**Computed density, effective hole mass and band gap for a set of crystals that contain lanthanum**

I calculated the density, effective hole mass and band gap of 9 crystals that contain lanthanum with PBEsol, using VASP, and the values are collected below.

```
crystal	structure	density (g/cm³)	hole mass (mₑ)	band gap (eV)
La4AlGa3O12	R-3	7.12	1.71	4.19
LaY3O6	Cm	5.98	1.03	3.99
La2GaInO6	R-3	7.24	1.48	3.33
LaSc2AlO6	P-3m1	4.51	1.24	3.03
LaAl4Bi3O12	Im-3m	8.33	1.21	2.41
LaTaSn2O6	R-3	7.23	0.67	2.31
La2TeS2	I4/mmm	5.38	0.34	1.07
La2CuAuSe4	Pma2	7.59	0.91	0.96
La8Te3Se3N4	Pm	6.34	0.82	0.67
```

Most crystals with a larger band gap also have a larger effective hole mass. One exception is LaY3O6: its band gap is larger than that of LaSc2AlO6 (3.99 eV against 3.03 eV), yet its effective hole mass is smaller (1.03 mₑ against 1.24 mₑ).